Each row of the table is one of 17 crystals that contain titanium, and the columns give the volume per atom, bulk modulus and elastic constant C44. All values come from calculations with CHGNet 0.3.0, run in the chgnet package.

| crystal | structure | volume per atom (Å³) | bulk modulus (GPa) | C44 (GPa) |
|---|---|---|---|---|
| Ti3WPb3O12 | R3 | 18.4 | 36 | 10.9 |
| La2TiBiO6 | R3 | 16.0 | 78 | 17.7 |
| Ba2TiO4 | I4/mmm | 15.9 | 88 | 33.8 |
| Sc2TiBiO6 | R3 | 12.7 | 125 | 36.6 |
| Ca3TiCoO6 | R-3c | 12.3 | 103 | 43.3 |
| NaTiAgWO6 | R3 | 11.9 | 100 | 25.9 |
| Ti2MnSnO6 | R3 | 11.9 | 113 | 31.0 |
| Ca2TiGeO6 | P4/mmm | 11.3 | 186 | 94.0 |
| Ti2CdNiO6 | R3 | 11.2 | 129 | 33.4 |
| SrTiFe2O6 | P4/mmm | 11.2 | 183 | 61.2 |
| ZrTiCoNiO6 | R3 | 11.1 | 117 | 35.3 |
| Ti2FeRuO6 | R3 | 10.8 | 142 | 14.2 |
| TiO2 | P4_2/mnm | 10.7 | 197 | 92.0 |
| TiO2 | rutile | 10.7 | 197 | 92.4 |
| MgTi2NiO6 | R3 | 10.4 | 144 | 52.8 |
| TiC | rock salt | 10.2 | 275 | 89.5 |
| LiTiO2 | P4/mmm | 8.8 | 150 | 69.9 |

The elastic constant C44 ranges from 10.9 GPa for Ti3WPb3O12 to 94.0 GPa for Ca2TiGeO6. Looking at the bulk modulus and the elastic constant C44 side by side, the two tend to rise together. Not every pair follows the trend. Ti2FeRuO6, whose bulk modulus is higher than that of Ba2TiO4 (142 GPa versus 88 GPa), has an elastic constant C44 of 14.2 GPa, which is lower than the 33.8 GPa found for Ba2TiO4. Although Ti2FeRuO6 and MgTi2NiO6 are almost equal in bulk modulus (142 GPa against 144 GPa), the elastic constant C44 of Ti2FeRuO6 is 14.2 GPa and that of MgTi2NiO6 is 52.8 GPa.